For this entry we calculated the gap between filled and empty levels and maximum atomic spin moment of 11 point defects in crystals that contain oxygen, using DD-r2SCANH as implemented in the unnamed code. We did not relax the structures again here. They come from an earlier relaxation with r2SCAN.

```
crystal   crystal structure                      defect  gap between filled and empty levels (eV)  max. spin moment of an atom (μB)
GeO2                 P3_121  Ni-doped, cell of 27 atoms                                       2.7                               2.2
CaTiGeO5               C2/c   V-doped, cell of 32 atoms                                       4.3                               0.9
AlBiO3                  R3c  Ti-doped, cell of 40 atoms                                       3.3                               0.8
Ag3SeNO3                R3c  Ge-doped, cell of 32 atoms                                       1.1                               0.7
BaNiO2                 Cmcm  Cu-doped, cell of 32 atoms                                       3.1                               0.7
SnO2                 rutile                    3.12% As                                       2.2                               0.5
LiNbO3                  R-3   P-doped, cell of 40 atoms                                       3.0                               0.5
GaAgO2               Pna2_1  Cd-doped, cell of 32 atoms                                       0.5                               0.3
Ta2O5                  Cmmm                      25% Sn                                       0.1                               0.2
MgO2                   Pa-3  Sc-doped, cell of 48 atoms                                       0.0                               0.2
HfO2                 Pca2_1                     6.25% Y                                       0.0                               0.1
```

On the whole, the maximum atomic spin moment goes up as the gap between filled and empty levels goes up. Expect some exceptions. An exception to watch for is Ti-doped AlBiO3. Its gap between filled and empty levels of 3.3 eV is above the 2.7 eV of Ni-doped GeO2, and still its maximum atomic spin moment (0.8 μB) is smaller than that of Ni-doped GeO2 (2.2 μB).